The table lists the lattice parameter a, density of states near the Fermi level and Fermi velocity of 17 crystals of the Cu3Au type. All values were calculated with LDA in VASP.

<table>
<tr><th>crystal</th><th>a (Å)</th><th>DOS within 0.2 eV of the Fermi level (states/eV per atom)</th><th>mean Fermi velocity (×10⁵ m/s)</th></tr>
<tr><td>V3Au</td><td>3.7925</td><td>1.602</td><td>2.7</td></tr>
<tr><td>FePt3</td><td>3.8323</td><td>1.304</td><td>3.0</td></tr>
<tr><td>ZrAl3</td><td>4.0446</td><td>0.452</td><td>7.2</td></tr>
<tr><td>Ce3Al</td><td>4.5145</td><td>3.135</td><td>1.4</td></tr>
<tr><td>HfRu3</td><td>3.8735</td><td>1.088</td><td>4.6</td></tr>
<tr><td>ScGa3</td><td>3.9992</td><td>0.402</td><td>6.9</td></tr>
<tr><td>TiRh3</td><td>3.7733</td><td>0.845</td><td>4.3</td></tr>
<tr><td>AgPt3</td><td>3.9184</td><td>0.849</td><td>4.4</td></tr>
<tr><td>Ce3Sn</td><td>4.6297</td><td>3.282</td><td>1.3</td></tr>
<tr><td>LuMg3</td><td>4.5139</td><td>0.779</td><td>5.2</td></tr>
<tr><td>LiAl3</td><td>3.9709</td><td>0.319</td><td>11.5</td></tr>
<tr><td>VIr3</td><td>3.7840</td><td>0.568</td><td>4.7</td></tr>
<tr><td>ScAl3</td><td>4.0370</td><td>0.303</td><td>7.4</td></tr>
<tr><td>LiFe3</td><td>3.4340</td><td>0.758</td><td>3.2</td></tr>
<tr><td>Mg3Cd</td><td>4.3379</td><td>0.404</td><td>10.6</td></tr>
<tr><td>Ag3Sb</td><td>4.1578</td><td>0.282</td><td>10.7</td></tr>
<tr><td>ZrPt3</td><td>3.9794</td><td>0.162</td><td>3.8</td></tr>
</table>

The largest lattice parameter a in the table belongs to Ce3Sn, at 4.6297 Å. The smallest belongs to LiFe3, at 3.4340 Å. Sort the crystals by lattice parameter a. The Fermi velocity then follows no clear trend.